I computed the substitution energy and distance to the site's neighbours of 11 point defects in crystals that contain antimony at the PET-OMat-S level with UPET, and the table below summarizes the values.

```
crystal,crystal structure,defect,substitution energy (eV),mean distance to neighbours (Å)
Mg6GaSb,Pmm2,"Sn-doped, cell of 32 atoms",-0.056,3.1635
InBi2SbTe4S2,–,"Mg-doped, sheet, cell of 20 atoms",-1.008,2.9308
BiSbTe2Se,–,"Si-doped, sheet, cell of 20 atoms",0.873,2.8919
BiSbTe3,–,"Se-doped, sheet, cell of 20 atoms",-0.191,2.8777
AlSb,zinc blende,"Hg-doped, cell of 54 atoms",0.824,2.7913
AlIn2Sb2As,P3m1,"Cd-doped, cell of 24 atoms",0.459,2.7601
ScNiSb,half-Heusler,"Co-doped, cell of 24 atoms",0.420,2.6102
AlIn2SbP2,I-4m2,"Ge-doped, cell of 30 atoms",0.627,2.5517
Ga6In2Sb3As5,P3m1,"Ge-doped, cell of 48 atoms",0.820,2.5053
IrSbS,Pmn2_1,"B-doped, cell of 24 atoms",2.903,2.4227
SbO2,C2/c,"Ge-doped, cell of 36 atoms",1.106,1.9911
```

- In this set, the distance to the site's neighbours is largest for Sn-doped Mg6GaSb and smallest for Ge-doped SbO2.
- The substitution energy and the distance to the site's neighbours mostly move in opposite directions in this table: a higher substitution energy usually goes with a smaller distance to the site's neighbours.
- This does not hold for Si-doped BiSbTe2Se and Co-doped ScNiSb. Although the substitution energy of Si-doped BiSbTe2Se is higher (0.873 eV compared with 0.420 eV), its distance to the site's neighbours of 2.8919 Å is larger than the 2.6102 Å of Co-doped ScNiSb.
- Likewise, Hg-doped AlSb does not follow the trend when compared with Ge-doped AlIn2SbP2. With a substitution energy of 0.824 eV, Hg-doped AlSb exceeds the 0.627 eV of Ge-doped AlIn2SbP2, while its distance to the site's neighbours (2.7913 Å) is larger than the 2.5517 Å found for Ge-doped AlIn2SbP2.
- The mean distance to the site's neighbours is 2.9001 Å among the 3 crystals that contain tellurium and 2.5995 Å among the others.

The defects are neutral, and their energies are for atoms exchanged with the pure elements.